Here we look at 10 films that contain nickel. Their work function, density of states near the Fermi level and maximum atomic spin moment were calculated in SIESTA with PBE, and the table below shows the results. All calculations start from structures that were relaxed with PBEsol in a previous step.

| crystal | crystal structure | film | work function (eV) | DOS within 0.2 eV of the Fermi level (states/eV per atom) | max. spin moment of an atom (μB) |
|---|---|---|---|---|---|
| MnNi(110) | CsCl type | 8.1 Å | 4.378 | 0.61 | 3.7 |
| MnNi3(111) | Cu3Au type | 4.0 Å | 4.611 | 1.14 | 3.6 |
| Fe5Ni2(100) | C2/m | 4.1 Å | 4.267 | 1.10 | 2.8 |
| VNiP(110) | half-Heusler | 9.5 Å | 4.121 | 1.11 | 2.0 |
| CoNiCu(11-20) | P3m1 | 6.2 Å | 4.080 | 1.11 | 1.9 |
| Co2NiCu(100) | I4/mmm | 3.4 Å | 4.495 | 1.13 | 1.8 |
| CoNiB(010) | Ima2 | 7.4 Å | 3.939 | 0.96 | 1.4 |
| NiPd(11-20) | R-3m | 8.0 Å | 4.396 | 1.60 | 0.9 |
| Ni2Pt(001) | Immm | 3.9 Å | 3.792 | 1.79 | 0.9 |
| Ni3Ru2(001) | – | 9 Å, Ru at the surface | 5.045 | 1.58 | 0.5 |

Of all the crystals here, MnNi(110) has the largest maximum atomic spin moment (3.7 μB), while Ni3Ru2(001) has the smallest (0.5 μB). As a rule, though not without exceptions, the crystals whose maximum atomic spin moment is larger are those whose density of states near the Fermi level is lower. You can see an exception in MnNi3(111) and CoNiB(010): MnNi3(111) has the larger maximum atomic spin moment of the two, 3.6 μB compared with 1.4 μB, and still its density of states near the Fermi level (1.14 states/eV per atom) is higher than that of CoNiB(010) (0.96 states/eV per atom).